For 7 crystals that contain phosphorus, we calculated the net spin moment per atom and formation energy with PBE, using Quantum ESPRESSO. The results are given below.

```json
[
  {"crystal": "BaCo2AsPO8 (R3)", "net moment per atom (μB)": 0.5, "formation energy (eV/atom)": -1.69},
  {"crystal": "LiFePO4 (Pnma)", "net moment per atom (μB)": 0.6, "formation energy (eV/atom)": -1.94},
  {"crystal": "MnCo4W3P4 (Pm)", "net moment per atom (μB)": 0.3, "formation energy (eV/atom)": -0.46},
  {"crystal": "CsCrP2Te7 (C2)", "net moment per atom (μB)": 0.3, "formation energy (eV/atom)": -0.13},
  {"crystal": "CrFePt2P2 (P-62m)", "net moment per atom (μB)": 0.8, "formation energy (eV/atom)": -0.28},
  {"crystal": "Co2CuP2I2 (F-43m)", "net moment per atom (μB)": 0.1, "formation energy (eV/atom)": -0.01},
  {"crystal": "Cr2PI (Pmn2_1)", "net moment per atom (μB)": 0.0, "formation energy (eV/atom)": -0.02}
]
```

Of the crystals in the table, Co2CuP2I2 has the highest formation energy (-0.01 eV/atom) and LiFePO4 the lowest formation energy (-1.94 eV/atom). The net spin moment per atom mostly decreases as the formation energy increases. Compared with BaCo2AsPO8, CrFePt2P2 has a higher formation energy (-0.28 eV/atom against -1.69 eV/atom) but a larger net spin moment per atom (0.8 μB against 0.5 μB), contrary to the trend. For the 3 crystals that contain chromium, the mean formation energy is -0.14 eV/atom. The remaining crystals average -1.02 eV/atom.